### Results for point defects in crystals that contain germanium, defect formation energy, outward shift of the neighbours and maximum shift of a host atom

The table lists defect formation energy, outward shift of the neighbours and maximum shift of a host atom for 9 point defects in crystals that contain germanium, all calculated with PET-MAD-S 1.6 in UPET.

```
crystal    crystal structure                                                defect  defect formation energy (eV)  mean outward shift of neighbours (Å)  max. shift of a host atom (Å)
Si2GeSn                P-4m2                          Si vacancy, cell of 31 atoms                           1.9                                 -0.31                           0.47
SiGe7                     Cm                          Si vacancy, cell of 31 atoms                           2.5                                 -0.26                           0.34
W4Si7Ge                 Amm2            Si vacancy (site 1 of 5), cell of 23 atoms                           1.7                                 -0.04                           0.18
Si2Ge9Sn                P3m1     Sn-on-Ge antisite (site 5 of 9), cell of 36 atoms                           0.3                                  0.13                           0.13
SiGeSnN4                  Pm     Si-on-Ge antisite (site 2 of 2), cell of 28 atoms                          -2.5                                 -0.08                           0.13
HfTi3Ge4                Pmmm  Ti vacancy (next to 8 Ge and 4 Ti), cell of 31 atoms                           1.8                                 -0.06                           0.12
Si3Ge5                    Cm     Ge-on-Si antisite (site 2 of 3), cell of 32 atoms                           0.0                                  0.04                           0.04
Si7GeSn2                Imm2     Ge-on-Si antisite (site 4 of 7), cell of 30 atoms                           0.0                                  0.04                           0.04
Hf2V2SiGe               P4mm                   Ge-on-Si antisite, cell of 24 atoms                           0.3                                  0.02                           0.03
```

The Si vacancy in Si2GeSn has the largest maximum shift of a host atom of the set, 0.47 Å, while the smallest maximum shift of a host atom is that of the Ge-on-Si antisite in Hf2V2SiGe, 0.03 Å. As a rule, though with exceptions, the maximum shift of a host atom is smaller in crystals whose outward shift of the neighbours is larger. An exception is the Sn-on-Ge antisite in Si2Ge9Sn against the Ge-on-Si antisite in Hf2V2SiGe. Its outward shift of the neighbours is larger (0.13 Å against 0.02 Å), yet its maximum shift of a host atom is larger (0.13 Å against 0.03 Å). All defects are taken as neutral. Energies refer to atoms exchanged with the pure elements.